Below, the effective electron mass, maximum zone-centre phonon frequency without LO shift and mean nearest-neighbour distance of 6 crystals that contain lead are shown. These values were obtained from rev-vdW-DF2 calculations in CP2K. The mean atomic mass is fixed by the formula. It is not obtained from the calculations.

| crystal | mean atomic mass (u) | electron mass (mₑ) | max. phonon at Γ, no LO shift (cm⁻¹) | mean nearest-neighbour distance (Å) |
|---|---|---|---|---|
| ZnPb3Se3S (R3m) | 119 | 0.53 | 289.6 | 2.599 |
| K2Pb2SbP (P3m1) | 108 | 0.34 | 231.8 | 3.064 |
| Ag2PbSbI (P3m1) | 134 | 0.23 | 151.9 | 2.922 |
| Ag2PbPI (P3m1) | 116 | 0.16 | 269.6 | 2.714 |
| Pb2SeS (Amm2) | 131 | 0.15 | 199.3 | 2.806 |
| PbTe (rock salt) | 167 | 0.12 | 31.9 | 3.301 |

Of all entries, the effective electron mass of ZnPb3Se3S is largest (0.53 mₑ). That of PbTe is smallest (0.12 mₑ). When the crystals are compared, a higher maximum zone-centre phonon frequency without LO shift is usually matched by a larger effective electron mass. Ag2PbPI is an exception. Its maximum zone-centre phonon frequency without LO shift is higher than that of K2Pb2SbP (269.6 cm⁻¹ against 231.8 cm⁻¹). Yet its effective electron mass, 0.16 mₑ, is smaller than that of K2Pb2SbP, 0.34 mₑ.